Films with (11-20) faces that contain tellurium: mean nearest-neighbour distance and band gap

The table lists mean nearest-neighbour distance and band gap for 14 films with (11-20) faces that contain tellurium. All values were calculated at the PBEsol level with GPAW.

| crystal | crystal structure | film | mean nearest-neighbour distance (Å) | band gap (eV) |
|---|---|---|---|---|
| CdPbTe2(11-20) | R-3m | 8.8 Å | 2.85 | 0.483 |
| CdTe(11-20) | wurtzite | 11.5 Å | 2.76 | 1.507 |
| Na2Li2TeSe(11-20) | R3m | 11.8 Å | 2.75 | 2.244 |
| ZnCrTe2(11-20) | R-3m | 5.9 Å | 2.73 | 0.000 |
| Ge2TeSe(11-20) | R3m | 8.2 Å | 2.64 | 0.560 |
| YCuTe2(11-20) | P3m1 | 8.6 Å | 2.64 | 1.082 |
| HgZnTe2(11-20) | R3m | 4.4 Å | 2.61 | 1.712 |
| AlAgTe2(11-20) | P3m1 | 6.6 Å | 2.61 | 0.514 |
| GaAuTe2(11-20) | R3m | 4.4 Å | 2.61 | 1.474 |
| LiGaTe2(11-20) | R3m | 8.7 Å | 2.57 | 1.052 |
| ZnCdTeSe(11-20) | R3m | 8.6 Å | 2.50 | 1.496 |
| GaCuTeS(11-20) | R3m | 6.0 Å | 2.32 | 0.272 |
| AlInTeC(11-20) | R3m | 5.3 Å | 2.22 | 0.000 |
| Al2TeC(11-20) | R3m | 7.2 Å | 2.09 | 0.781 |

We see no clear pattern between band gap and mean nearest-neighbour distance in this set. Of all entries, CdPbTe2(11-20) has the largest mean nearest-neighbour distance, 2.85 Å. Al2TeC(11-20) has the smallest one, 2.09 Å.